Table of change in volume per atom and gap between filled and empty levels for point defects in crystals that contain titanium

Here are 12 point defects in crystals that contain titanium with their change in volume per atom and gap between filled and empty levels. The values come from HSE06 calculations run in the unnamed plane-wave code.

```
crystal,crystal structure,defect,change in volume (%),gap between filled and empty levels (eV)
MgTi2O5,Cmcm,"P-doped, cell of 48 atoms",3.3,2.118
BaTiO3,P4mm,25% Sr,-2.0,3.380
CaTiGeO5,C2/c,"Ga-doped, cell of 32 atoms",1.2,0.081
Sr2TiO4,I4/mmm,12.5% Se,30.1,3.227
Ti3PbO7,P2_1/m,"Ag-doped, cell of 44 atoms",-0.7,0.940
Ti4AlN3,P6_3/mmc,25% In,1.3,0.000
TiZnO3,R-3,"Cd-doped, cell of 40 atoms",1.8,4.835
TiO2,P4_2/mnm,"Se-doped, cell of 48 atoms",4.2,2.572
SrTiO3,I4/mcm,"Ta-doped, cell of 40 atoms",0.5,0.000
MgTiNi2Sb2,I-42d,12.5% Te,0.2,0.000
TiS2,I4_1/amd,"In-doped, cell of 24 atoms",2.5,0.000
PbTiO3,P4mm,"Pt-doped, cell of 30 atoms",-5.1,3.297
```

The largest change in volume per atom belongs to Sr2TiO4 with 12.5% Se (30.1 %), the smallest to Pt-doped PbTiO3 (-5.1 %). I don't see any clear relation between gap between filled and empty levels and change in volume per atom in this table.